## Results for films that contain tin: work function, surface energy and mean nearest-neighbour distance

Each of the 8 films that contain tin in the table was calculated with PBE in GPAW, and the rows give the resulting work function, surface energy and mean nearest-neighbour distance.

```
crystal      crystal structure    film  work function (eV)  surface energy (J/m²)  mean nearest-neighbour distance (Å)
AuSn4(001)                Ccce   6.7 Å               3.992                  0.414                                2.736
MnGeSn(100)             P4/nmm   4.3 Å               4.238                  0.734                                2.653
Ni3Sn4(001)               C2/m   5.1 Å               4.339                  0.805                                2.558
ZrSnTe(100)             P4/nmm   6.2 Å               4.257                  0.953                                2.962
ZrSn2(010)                Fddd   9.7 Å               4.221                  1.060                                2.954
IrSn(11-20)          NiAs type   8.1 Å               4.639                  1.399                                2.650
CoSn(10-10)             P6/mmm  10.7 Å               4.298                  1.408                                2.568
Sn3N4(0001)             P6_3/m   5.2 Å               5.679                  1.559                                2.024
```

No crystal here exceeds Sn3N4(0001) in work function, which reaches 5.679 eV, and none falls below AuSn4(001), which comes to 3.992 eV. In most pairs of crystals, the one with the larger mean nearest-neighbour distance has the smaller work function. The mean nearest-neighbour distance of ZrSnTe(100) is larger than that of AuSn4(001), 2.962 Å compared with 2.736 Å, and still its work function is larger: 4.257 eV for ZrSnTe(100), 3.992 eV for AuSn4(001).